## The lattice parameter c and lattice parameter b of crystals of space group Pmmn that contain carbon

Here are the lattice parameter c and lattice parameter b I calculated for 7 crystals of space group Pmmn that contain carbon, using PBE as implemented in GPAW.

<table>
<tr><th>crystal</th><th>c (Å)</th><th>b (Å)</th></tr>
<tr><td>Hf2CN</td><td>6.53</td><td>4.5944</td></tr>
<tr><td>Ti2SiC</td><td>7.37</td><td>4.8252</td></tr>
<tr><td>Zr2SiC</td><td>7.61</td><td>5.1547</td></tr>
<tr><td>Hf2SiC</td><td>7.60</td><td>5.1248</td></tr>
<tr><td>RuC2</td><td>5.42</td><td>4.2711</td></tr>
<tr><td>HfTiC2</td><td>6.36</td><td>4.5273</td></tr>
<tr><td>Nb2SiC</td><td>7.65</td><td>4.7732</td></tr>
</table>

The lattice parameter c and the lattice parameter b broadly go together here, so that a larger lattice parameter c usually comes with a larger lattice parameter b. Not every pair fits, though. Nb2SiC has a lattice parameter c of 7.65 Å and Hf2SiC one of 7.60 Å, so Nb2SiC is the one with the larger lattice parameter c, and still its lattice parameter b of 4.7732 Å is smaller than the 5.1248 Å of Hf2SiC. Stepping down the group for the one element that changes does not move the lattice parameter b consistently either way, as the series Ti2SiC 4.8252 Å, Zr2SiC 5.1547 Å, Hf2SiC 5.1248 Å shows.